## Calculated shear modulus and formation energy of crystals that contain sulfur

For this report I calculated the shear modulus and formation energy of 9 crystals that contain sulfur, using MACE-MPA-0 in MACE 0.3.16, and the results are gathered in the table below.

```
crystal       structure  shear modulus (GPa)  formation energy (eV/atom)
BaSnSO2          P4/mmm                 47.8                      -1.706
BaSc2ZrS4          C2/m                 34.5                      -1.722
Rb2LaLuS4          C2/m                 23.8                      -1.859
Bi4TeSO4           Cmmm                 20.6                      -1.044
NbSn3Se2S6           Cm                 20.0                      -0.505
Mg3Cd3Se5S         P31m                 15.5                      -0.959
Hg4Se3S              Cm                 12.4                      -0.191
Na10In2Se3S5         P1                 10.1                      -1.019
Rb4SeS4           P-43m                  7.0                      -0.675
```

There is a general tendency for the formation energy to be lower where the shear modulus is higher. NbSn3Se2S6 and Na10In2Se3S5 are a case where the tendency fails, since NbSn3Se2S6 has the higher shear modulus (20.0 GPa compared with 10.1 GPa) but a formation energy that is higher (-0.505 eV/atom compared with -1.019 eV/atom). The shear modulus is highest for BaSnSO2, at 47.8 GPa, and lowest for Rb4SeS4, at 7.0 GPa.